**Computed mean nearest-neighbour distance, electron affinity and ionisation energy of selected films with (001) faces**

The table lists the mean nearest-neighbour distance, electron affinity and ionisation energy of 14 films with (001) faces, calculated with PBEsol in the unnamed plane-wave code.

```
crystal         crystal structure                    film  mean nearest-neighbour distance (Å)  electron affinity (eV)  ionisation energy (eV)
ZnSnO3(001)                  C2/m                  11.8 Å                               1.9450                    6.13                    7.77
HfO2(001)                    Pbca                   5.1 Å                               2.0021                    4.18                    7.34
ZnGeO3(001)                  Pnma                   7.5 Å                               1.9007                    5.67                    7.08
TaGaO4(001)                  P2/c                   5.0 Å                               1.8590                    4.17                    7.04
ThS2(001)                    Pnma                   4.3 Å                               2.7597                    3.82                    6.84
SiGeN2O(001)                 P2_1                  19.2 Å                               1.6991                    3.75                    6.54
TiO2(001)                I4_1/amd                   9.6 Å                               1.9261                    4.77                    6.23
ZrTiO4(001)                  P2/c                  10.2 Å                               1.9267                    3.82                    6.15
PtI2(001)                  P2_1/c                  13.6 Å                               2.5981                    5.18                    5.78
Ba2CuP2O8(001)               C2/m                  13.2 Å                               1.7360                    4.53                    5.00
PbTe(001)               rock salt                  12.9 Å                               3.0552                    3.60                    4.61
BeInN(001)                   Cmce                   5.0 Å                               1.7678                    3.45                    4.31
LaAs2(001)                 P2_1/c                  15.2 Å                               2.6617                    3.45                    3.51
Sr2NF(001)                      –  13 Å, F at the surface                               2.5355                    1.52                    2.56
```

At the ends of the range of the mean nearest-neighbour distance stand PbTe(001) (3.0552 Å) and SiGeN2O(001) (1.6991 Å). Within this set, the mean nearest-neighbour distance cannot be inferred from the ionisation energy, as no clear relation between them is seen.